# Surface energy and minimum direct gap of films with (10-10) faces from calculation

Using GPAW 26.7.0 with PBEsol, the surface energy and minimum direct gap were calculated for 15 films with (10-10) faces, and the table below presents them side by side.

| crystal | crystal structure | film | surface energy (J/m²) | minimum direct gap (eV) |
|---|---|---|---|---|
| AlF3(10-10) | R-3c | 7.1 Å | 0.967 | 6.06 |
| K2GeF6(10-10) | P-3m1 | 9.7 Å | 0.202 | 6.06 |
| CsMgCl3(10-10) | P6_3/mmc | 12.5 Å | 0.104 | 5.15 |
| KTlCl2(10-10) | P-3m1 | 11.2 Å | 0.150 | 3.57 |
| AlN(10-10) | wurtzite | 16.2 Å | 2.315 | 2.87 |
| ZnSe(10-10) | wurtzite | 3.5 Å | 0.318 | 2.29 |
| Sc2GaInO6(10-10) | P-3m1 | 8.7 Å | 1.037 | 2.12 |
| MgZn5O6(10-10) | P31m | 9.7 Å | 1.076 | 1.57 |
| CuI(10-10) | wurtzite | 10.9 Å | 0.155 | 1.51 |
| CdTe(10-10) | wurtzite | 15.8 Å | 0.249 | 1.13 |
| InP(10-10) | wurtzite | 10.8 Å | 0.607 | 1.03 |
| ZnS(10-10) | P6_3mc | 7.6 Å | 0.874 | 0.98 |
| CdPb2SeS2(10-10) | P-3m1 | 3.6 Å | 0.461 | 0.82 |
| CdS(10-10) | NiAs type | 13.2 Å | 0.556 | 0.61 |
| HgTe(10-10) | wurtzite | 15.9 Å | 0.155 | 0.23 |

The two ends of the table in surface energy are AlN(10-10), with 2.315 J/m², and CsMgCl3(10-10), with 0.104 J/m², the former having the highest surface energy and the latter the lowest surface energy. Knowing the surface energy of a crystal in this table tells us little about its minimum direct gap, since the two are not related in any evident way.